Refractive index and shear modulus of crystals of three elements

Using Quantum ESPRESSO 7.5 with PBEsol, we computed the refractive index and shear modulus of 14 crystals of three elements. The table gives the values.

| crystal | structure | long-wavelength refractive index | shear modulus (GPa) |
|---|---|---|---|
| BeSO4 | I-4 | 1.55 | 33.1 |
| RbK3H4 | Pm-3m | 1.70 | 10.7 |
| NaLi3Br4 | Pm-3m | 1.83 | 16.5 |
| LiIO3 | P6_3 | 2.01 | 27.1 |
| Li8Se3S | Pm-3m | 2.08 | 28.4 |
| NaLiSe | P4/nmm | 2.14 | 20.5 |
| La2SO2 | P-3m1 | 2.32 | 53.6 |
| Sr3CaSe4 | Pm-3m | 2.35 | 30.3 |
| Sr2CaSe3 | P-3m1 | 2.36 | 30.8 |
| CaBe2N2 | P-3m1 | 2.39 | 146.6 |
| ZnBeS2 | P-4m2 | 2.40 | 46.6 |
| MgAl2Se4 | spinel | 2.65 | 27.2 |
| GeSiC2 | P-4m2 | 2.75 | 167.4 |
| Si3SnC4 | P-43m | 2.83 | 147.7 |

At the top of the range for refractive index was Si3SnC4 with 2.83. At the bottom was BeSO4 with 1.55. There was a general trend in the table for the refractive index to be higher when the shear modulus was higher. The trend did not hold for BeSO4 and NaLiSe: BeSO4 had the higher shear modulus (33.1 GPa, against 20.5 GPa for NaLiSe), but its refractive index, 1.55, was lower than that of NaLiSe, 2.14. LiIO3 and MgAl2Se4 had nearly the same shear modulus (27.1 GPa and 27.2 GPa) but clearly different refractive indices (2.01 and 2.65).